## Results for crystals that contain lutetium: band gap and formation energy

For 12 crystals that contain lutetium, the band gap and formation energy were calculated with PBEsol using VASP 6.6.1. The results are collected in the following table.

| crystal | structure | band gap (eV) | formation energy (eV/atom) |
|---|---|---|---|
| LuCrGe2 | Cmcm | 0.000 | -0.23 |
| LuScOs4 | P6_3mc | 0.000 | -0.35 |
| Lu2NiSiS6 | P4/mmm | 0.000 | -0.78 |
| LuAgSe2 | P2_12_12_1 | 0.989 | -1.14 |
| Lu2MoN2O2 | P-6m2 | 0.000 | -1.88 |
| LuS | NiAs type | 0.000 | -1.91 |
| Lu2ZnO4 | I4/mmm | 0.425 | -2.63 |
| LuVO3 | cubic perovskite | 0.000 | -2.65 |
| LuGaO3 | R-3c | 3.755 | -2.70 |
| Lu2TaNbO8 | C2 | 3.572 | -3.28 |
| LaLu2AlO6 | R3 | 3.849 | -3.33 |
| LaLuAl2O6 | P4/nbm | 3.440 | -3.42 |

In general, the band gap is smaller where the formation energy is higher. A counterexample is provided by LuAgSe2 and LuVO3. The former has the higher formation energy, -1.14 eV/atom as opposed to -2.65 eV/atom, but the larger band gap, 0.989 eV as opposed to 0.000 eV. A similar formation energy does not imply a similar band gap. For LuVO3 and LuGaO3, the formation energy is -2.65 eV/atom and -2.70 eV/atom, respectively, while the band gap is 0.000 eV and 3.755 eV. These calculations do not establish that each of the crystals can be prepared, and some have so far been described only on paper.